Maximum shift of a host atom and outward shift of the neighbours of tellurium vacancies in crystals that contain tellurium

The table lists maximum shift of a host atom and outward shift of the neighbours for 13 tellurium vacancies in crystals that contain tellurium. All values were calculated with PET-OMAD-S in UPET.

| crystal | crystal structure | defect | max. shift of a host atom (Å) | mean outward shift of neighbours (Å) |
|---|---|---|---|---|
| AgInTe2 | R3m | Te vacancy (next to 1 Ag and 3 In), cell of 27 atoms | 0.64 | −0.34 |
| MgZnCdTe3 | P3m1 | Te vacancy (next to 4 Mg), cell of 47 atoms | 0.62 | −0.35 |
| TiZnTe4 | P2/m | Te vacancy (4-fold site), cell of 23 atoms | 0.59 | 0.32 |
| HfTe2 | – | Te vacancy, sheet, cell of 35 atoms | 0.40 | 0.39 |
| SnPbTeS | R3m | Te vacancy, cell of 27 atoms | 0.40 | −0.09 |
| NbTe2 | C2/m | Te vacancy (site 2 of 3), cell of 26 atoms | 0.29 | 0.17 |
| Li3TlTe3 | Pm-3m | Te vacancy, cell of 27 atoms | 0.28 | 0.19 |
| Li2Cu2TeSe | P4mm | Te vacancy, cell of 23 atoms | 0.28 | −0.13 |
| CuTe | – | Te vacancy, sheet, cell of 31 atoms | 0.25 | 0.02 |
| La4InTe3 | I4/mmm | Te vacancy (site 1 of 2), cell of 31 atoms | 0.20 | −0.08 |
| GeSb2Te2Se2 | – | Te vacancy (3-fold site), sheet, cell of 27 atoms | 0.19 | −0.13 |
| LaLuTe6 | – | Te vacancy (next to 2 Lu and 4 Te), sheet, cell of 31 atoms | 0.16 | 0.05 |
| ReMoTe2S2 | Imm2 | Te vacancy (next to 1 Mo and 2 Re), cell of 23 atoms | 0.09 | 0.06 |

No clear tendency links the outward shift of the neighbours to the maximum shift of a host atom in these data.